Band gaps of 9 crystals of space group Immm, from HSEsol calculations in VASP. Prior structure relaxation: PBE. Mean atomic mass follows from the formula, not from the calculations.

<table>
<tr><th>crystal</th><th>band gap (eV)</th><th>mean atomic mass (u)</th></tr>
<tr><td>SiSn3O8</td><td>2.9</td><td>43</td></tr>
<tr><td>Sc2InN3</td><td>2.2</td><td>41</td></tr>
<tr><td>CoH4Cl2O2</td><td>4.5</td><td>18</td></tr>
<tr><td>YIn2N3</td><td>1.2</td><td>60</td></tr>
<tr><td>AlSb</td><td>0.0</td><td>74</td></tr>
<tr><td>TiSi2SnO8</td><td>3.5</td><td>29</td></tr>
<tr><td>SiGeSn2O8</td><td>2.9</td><td>39</td></tr>
<tr><td>TaBi2SbO8</td><td>1.3</td><td>71</td></tr>
<tr><td>Hf2SiGeO8</td><td>3.1</td><td>49</td></tr>
</table>

- Band gap tends to fall as mean atomic mass rises in this table.
- For Hf2SiGeO8 the mean atomic mass is higher than for Sc2InN3 (49 u, 41 u), but the band gap is larger (3.1 eV, 2.2 eV).
- CoH4Cl2O2 tops the table in band gap with 4.5 eV, and AlSb comes last with 0.0 eV.